Calculated band gaps of crystals that contain phosphorus

Calculations with PBEsol in CP2K gave the band gaps of 7 crystals that contain phosphorus. The table below shows the results. All structures were first relaxed with PBE. The values were then calculated on these structures. The mean atomic mass was not computed in the calculations. It is derived from the formula.

| crystal | structure | mean atomic mass (u) | band gap (eV) |
|---|---|---|---|
| Al2SbP | Cm | 51.67 | 0.72 |
| Na3PSe4 | P-42_1c | 51.98 | 1.00 |
| Ga3In3As2P4 | Cm | 68.95 | 0.17 |
| CsCrP2Se7 | C2 | 72.70 | 0.73 |
| In2AsP | C2 | 83.88 | 0.00 |
| HfMoP2 | Imm2 | 84.10 | 0.00 |
| Ta2AsP | P-6m2 | 116.95 | 0.00 |

Crystals with a higher mean atomic mass mostly have a smaller band gap. Compare Na3PSe4 and Al2SbP. The mean atomic mass is 51.98 u for Na3PSe4 and 51.67 u for Al2SbP. The band gap is 1.00 eV for Na3PSe4 and 0.72 eV for Al2SbP. So Na3PSe4 has the higher mean atomic mass but the larger band gap. The 3 crystals that contain arsenic have a mean band gap of 0.06 eV. The others have a mean of 0.61 eV.